## Crystals of space group I-4, band gaps

Computed with GLLB-SC (GPAW 26.7.0): band gaps for 12 crystals of space group I-4. All structures had been relaxed with HSE06 before these runs. The mean atomic mass is not a computed result, it follows from the formula.

| crystal | mean atomic mass (u) | band gap (eV) |
|---|---|---|
| HfSi5N8 | 30.8 | 5.785 |
| Ca2SiSnP4 | 43.9 | 2.540 |
| ZnAg2SiS4 | 54.7 | 3.065 |
| Cu2ZnSnS4 | 54.9 | 1.371 |
| Cd2SiGeP4 | 56.2 | 2.205 |
| Mg2SiSnAs4 | 61.9 | 2.172 |
| Cd2SiSnP4 | 61.9 | 2.175 |
| Be2GeSnAs4 | 63.6 | 1.178 |
| ZnCdSi2As4 | 66.7 | 1.552 |
| Ga2CuAgSe4 | 78.3 | 1.024 |
| Al2CuAuSe4 | 78.8 | 1.807 |
| SiSnPb2P4 | 85.6 | 0.489 |

Crystals with a larger band gap mostly have a lower mean atomic mass. One exception is Al2CuAuSe4. Its band gap is larger than that of Be2GeSnAs4 (1.807 eV vs 1.178 eV), but its mean atomic mass is higher (78.8 u vs 63.6 u). Cu2ZnSnS4 and Mg2SiSnAs4 go against the trend too. The band gap is larger for Mg2SiSnAs4 (2.172 eV against 1.371 eV), but the mean atomic mass of Mg2SiSnAs4 is higher (61.9 u against 54.9 u).